In the table below are the electron affinity, minimum direct gap and ionisation energy of 7 single layers that contain sulfur. These values were not taken from elsewhere but calculated by us with HSE06+D3(BJ) in VASP. All calculations start from structures that had previously been relaxed with PBE+D3(BJ).

| crystal | electron affinity (eV) | minimum direct gap (eV) | ionisation energy (eV) |
|---|---|---|---|
| Bi2Se2S | 4.9 | 1.8 | 6.418 |
| Al2SeS | 3.7 | 3.5 | 6.609 |
| SnS2 | 4.9 | 2.7 | 7.348 |
| InS | 4.1 | 2.9 | 6.953 |
| GaS | 3.5 | 3.7 | 6.861 |
| SnSeS | 5.0 | 1.8 | 6.678 |
| Bi2S3 | 5.1 | 2.0 | 6.872 |

Looking across the table, the minimum direct gap and the electron affinity mostly move in opposite directions, so that a larger minimum direct gap usually comes with a smaller electron affinity. Against this trend, Bi2S3 combines a larger minimum direct gap than Bi2Se2S (2.0 eV versus 1.8 eV) with an electron affinity that is larger (5.1 eV versus 4.9 eV).